**Table of computed maximum atomic spin moment, outward shift of the neighbours and defect formation energy for point defects in crystals that contain arsenic**

Calculations with PBEsol in GPAW 26.7.0 provided the maximum atomic spin moment, outward shift of the neighbours and defect formation energy of the 6 point defects in crystals that contain arsenic collected in the following table.

| crystal | crystal structure | defect | max. spin moment of an atom (μB) | mean outward shift of neighbours (Å) | defect formation energy (eV) |
|---|---|---|---|---|---|
| Al2AsP | R3m | P vacancy, cell of 27 atoms | 0.05 | -0.198 | 4.230 |
| Li2Fe2AsP | P4mm | Fe-on-As antisite, cell of 24 atoms | 2.45 | -0.004 | 3.538 |
| Ca3AsCl3 | Pm-3m | Cl vacancy, cell of 27 atoms | 0.02 | 0.021 | 4.544 |
| Al3AsP2 | C222 | As-on-Al antisite (next to 2 As and 2 P), cell of 24 atoms | 0.01 | 0.107 | 2.382 |
| Sr3AsBr3 | Pm-3m | Br-on-As antisite, cell of 28 atoms | 0.00 | 0.145 | 0.726 |
| FeAsCl | Pmn2_1 | As vacancy, cell of 23 atoms | 1.87 | 0.193 | 2.646 |

Among the crystals in the table, the As vacancy in FeAsCl has the largest outward shift of the neighbours, at 0.193 Å, and the P vacancy in Al2AsP has the smallest outward shift of the neighbours, at -0.198 Å. As a rule, though with some deviations, the crystals whose defect formation energy is higher are those whose outward shift of the neighbours is smaller. The Cl vacancy in Ca3AsCl3 and the P vacancy in Al2AsP do not follow the tendency. The defect formation energy is 4.544 eV for the Cl vacancy in Ca3AsCl3 and 4.230 eV for the P vacancy in Al2AsP, so higher for the Cl vacancy in Ca3AsCl3, while the outward shift of the neighbours of the Cl vacancy in Ca3AsCl3 (0.021 Å) is larger than that of the P vacancy in Al2AsP (-0.198 Å). Taken as a group, the 3 crystals that contain phosphorus reach a mean outward shift of the neighbours of -0.032 Å. The mean for the rest of the table is 0.120 Å.

The defects are treated as neutral, and their energies refer to the exchange of atoms with the pure elements.